We calculated the minimum direct gaps of 9 crystals that contain tantalum with HSE06@PBE in GPAW 26.7.0, and the table summarizes the results. The crystal structures had been relaxed with PBEsol before these calculations. The mean atomic mass in the table is not a result of the calculations. It follows directly from the formula.

| crystal | mean atomic mass (u) | minimum direct gap (eV) |
|---|---|---|
| YTaO4 (P2_1) | 55.6 | 5.27 |
| Mg4Ta2Se9 (P-3c1) | 78.0 | 1.35 |
| TaPb2PO6 (Amm2) | 72.2 | 2.80 |
| Na2TaNbO6 (Pm) | 41.6 | 4.26 |
| TaNbAg2O6 (Fm-3m) | 58.6 | 3.57 |
| Ta3SbO10 (P4mm) | 58.9 | 3.47 |
| Sr2TaAlO6 (C2/m) | 47.9 | 5.52 |
| Li2TaNbO6 (R-3) | 38.4 | 4.94 |
| TaNbAl2S8 (C2) | 48.7 | 2.66 |

Crystals with a larger minimum direct gap mostly have a lower mean atomic mass, though this is a tendency and not a strict rule. Compare YTaO4 with Na2TaNbO6. Although YTaO4 has the larger minimum direct gap (5.27 eV versus 4.26 eV), its mean atomic mass of 55.6 u is higher than the 41.6 u of Na2TaNbO6. Likewise, TaNbAg2O6 has a larger minimum direct gap than TaNbAl2S8 (3.57 eV and 2.66 eV), but its mean atomic mass is higher than that of TaNbAl2S8: 58.6 u for TaNbAg2O6 compared with 48.7 u for TaNbAl2S8. Of all the crystals listed, Sr2TaAlO6 has the largest minimum direct gap, at 5.52 eV. The smallest value belongs to Mg4Ta2Se9, at 1.35 eV.